For 9 films that contain titanium, the net spin moment per atom and mean nearest-neighbour distance were calculated with PBE using VASP, and the results are collected in the following table.

| crystal | crystal structure | film | net moment per atom (μB) | mean nearest-neighbour distance (Å) |
|---|---|---|---|---|
| Ti3SO5(110) | – | 10 Å, S at the surface | 0.0 | 1.983 |
| TiNbN2(11-20) | P-6m2 | 5.9 Å | 0.1 | 2.051 |
| Ti3TeS2(10-10) | – | 8 Å, Te at the surface | 0.3 | 2.461 |
| TiCo2Sn(110) | Heusler | 8.6 Å | 0.2 | 2.482 |
| Ti3Ni2Mo5(010) | – | 12 Å, Ni at the surface | 0.1 | 2.563 |
| TiTaCoRu(110) | P4mm | 6.5 Å | 0.1 | 2.584 |
| TiTa(110) | – | 9 Å, Ti at the surface | 0.5 | 2.733 |
| Ti2Al3(111) | – | 12 Å, Ti at the surface | 0.4 | 2.790 |
| Ti2In5(001) | – | 13 Å, Ti at the surface | 0.4 | 2.900 |

The mean nearest-neighbour distance and the net spin moment per atom broadly rise together. Where the mean nearest-neighbour distance is larger, the net spin moment per atom is usually larger too. The trend does not hold for every pair. For TiTaCoRu(110) the mean nearest-neighbour distance is 2.584 Å, larger than the 2.461 Å of Ti3TeS2(10-10), but the net spin moment per atom of TiTaCoRu(110) is 0.1 μB, which is smaller than the 0.3 μB found for Ti3TeS2(10-10). Among all entries, the largest net spin moment per atom is found for TiTa(110) and the smallest net spin moment per atom for Ti3SO5(110), with values of 0.5 μB and 0.0 μB respectively.